Calculated here with PBEsol in GPAW 26.7.0: electron affinity and mean nearest-neighbour distance of 10 films that contain bismuth, one row per crystal.

| crystal | crystal structure | film | electron affinity (eV) | mean nearest-neighbour distance (Å) |
|---|---|---|---|---|
| TaBiO4(110) | I4_1/amd | 5.3 Å | 4.352 | 1.91 |
| CsBiF6(11-20) | – | 8 Å, F at the surface | 6.210 | 2.14 |
| B3BiSbAs(11-20) | P3m1 | 7.3 Å | 4.497 | 2.15 |
| CuBiS2(010) | Pnma | 5.8 Å | 4.261 | 2.31 |
| AgBiSCl2(100) | Cmcm | 6.0 Å | 4.319 | 2.48 |
| Al2BiAs(11-20) | P3m1 | 6.4 Å | 4.498 | 2.52 |
| Li2LuBiS4(010) | C2/m | 5.8 Å | 4.218 | 2.55 |
| Li3Bi(0001) | P6_3/mmc | 8.5 Å | 2.123 | 2.71 |
| K3Na2Bi5S10(11-20) | – | 10 Å, Na at the surface | 3.725 | 2.77 |
| Na3Bi(0001) | P6_3/mmc | 19.3 Å | 2.811 | 3.15 |

CsBiF6(11-20) has the largest electron affinity of the set, 6.210 eV, while the smallest electron affinity is that of Li3Bi(0001), 2.123 eV. Crystals with a larger mean nearest-neighbour distance tend to have a smaller electron affinity, though not in every case. An exception is Al2BiAs(11-20) against TaBiO4(110). Its mean nearest-neighbour distance is larger (2.52 Å against 1.91 Å), yet its electron affinity is larger (4.498 eV against 4.352 eV). Similar mean nearest-neighbour distance does not mean similar electron affinity here. CsBiF6(11-20) (2.14 Å) and B3BiSbAs(11-20) (2.15 Å) reach 6.210 eV and 4.497 eV respectively.